The table below lists the minimum optical phonon frequency, volume per atom and elastic constant C12 of 6 crystals of space group P4/nmm, as calculated with HSE06 in the unnamed plane-wave code.

```
crystal  min. optical phonon at Γ (cm⁻¹)  volume per atom (Å³)  C12 (GPa)
TaCrN                             113.56                10.890     264.34
TaNbN                             100.92                12.959     176.07
ZrCoGe2                           101.89                15.845      93.56
ZrNiGe2                            96.75                16.068      58.76
ScHfAl                             54.84                22.232      91.57
ScHfSn                             90.79                23.407      89.16
```

In general, crystals with a higher minimum optical phonon frequency have a smaller volume per atom, although the relation is not strict. This does not hold for ZrCoGe2 and TaNbN. The minimum optical phonon frequency is 101.89 cm⁻¹ for ZrCoGe2 and 100.92 cm⁻¹ for TaNbN, whereas the volume per atom is 15.845 Å³ for ZrCoGe2 and 12.959 Å³ for TaNbN, so that the volume per atom of ZrCoGe2 is larger. At 23.407 Å³, the volume per atom of ScHfSn is the largest in this set. That of TaCrN, at 10.890 Å³, is the smallest.